Results for crystals of two elements: band gaps

The table lists the band gaps of 12 crystals of two elements, calculated with HSE06@PBE in GPAW. Relaxed structures from PBEsol served as input for the calculations reported here. The mean atomic mass is not a calculated result but follows directly from the chemical formula.

| crystal | structure | mean atomic mass (u) | band gap (eV) |
|---|---|---|---|
| CO2 | Ima2 | 15 | 9.44 |
| SiC5 | P-3m1 | 15 | 1.62 |
| BeF2 | P6_222 | 16 | 10.36 |
| SiC | wurtzite | 20 | 3.20 |
| Si4Sn | C2 | 46 | 1.04 |
| TeO2 | P2_12_12_1 | 53 | 4.09 |
| BaS3 | P-42_1m | 58 | 2.40 |
| Ta2O5 | Pmm2 | 63 | 3.88 |
| PbH2 | Pnma | 70 | 1.38 |
| RbBr | rock salt | 83 | 5.47 |
| LaI3 | P6_3/m | 130 | 4.19 |
| TlBr | rock salt | 142 | 2.50 |

The band gap ranges from 1.04 eV for Si4Sn to 10.36 eV for BeF2. Within this set of crystals, the band gap cannot be inferred from the mean atomic mass, since no clear connection between the two is present. Of the crystals listed, 3 contain silicon. Their mean band gap is 1.95 eV, against 4.86 eV for the remaining entries.